Results for crystals that contain aluminium: minimum optical phonon frequency, volume per atom and formation energy

This table covers 9 crystals that contain aluminium. Their minimum optical phonon frequency, volume per atom and formation energy come from PBEsol calculations run in the unnamed code. Unlike the other columns, the mean atomic mass follows directly from the formula.

```
crystal     structure  min. optical phonon at Γ (cm⁻¹)  volume per atom (Å³)  mean atomic mass (u)  formation energy (eV/atom)
ScAl2B2N5         R3m                            -88.3                 9.299                    19                       -0.99
Al4C3            R-3m                            167.9                11.479                    21                       -0.11
AlGaO3           R-3c                           -174.8                 9.228                    29                       -2.42
Al3Ru2          P-3m1                            154.6                15.240                    57                       -0.42
Al3NiCuIr        Cmcm                            -86.2                13.044                    66                       -0.44
Al3Rh5           Cmmm                            -40.5                13.404                    74                       -0.74
ZnAlIr4B4        C2/m                             63.4                11.082                    90                       -0.39
Zr2AlRh4Sb       R-3m                             55.5                16.207                    93                       -0.83
AlW3            Pm-3n                            126.2                15.194                   145                       -0.08
```

The highest minimum optical phonon frequency in the table belongs to Al4C3, at 167.9 cm⁻¹, and the lowest to AlGaO3, at -174.8 cm⁻¹. The minimum optical phonon frequency and the formation energy mostly rise together across the table. Zr2AlRh4Sb and Al3NiCuIr run against this tendency: Zr2AlRh4Sb has the higher minimum optical phonon frequency (55.5 cm⁻¹ against -86.2 cm⁻¹), yet its formation energy is lower, -0.83 eV/atom against -0.44 eV/atom.

Negative values in the phonon table denote imaginary frequencies. They show that the structure is not stable in this form.